The values in the following table are elastic constant C44, band gap and elastic constant C11 for 6 crystals of space group Fm-3m, all computed with r2SCAN in VASP 6.6.1.

```
crystal    C44 (GPa)  band gap (eV)  C11 (GPa)
HfTiCl6         14.2          0.000        110
Au7W            24.6          0.000        191
K2ReI6           7.6          1.254         17
Ba2YBiO6        64.7          2.732        255
Rb2ZrCl6         9.7          4.020         22
Ba2MnTeO6       84.8          0.712        199
```

In this table I see no clear relation between elastic constant C44 and band gap.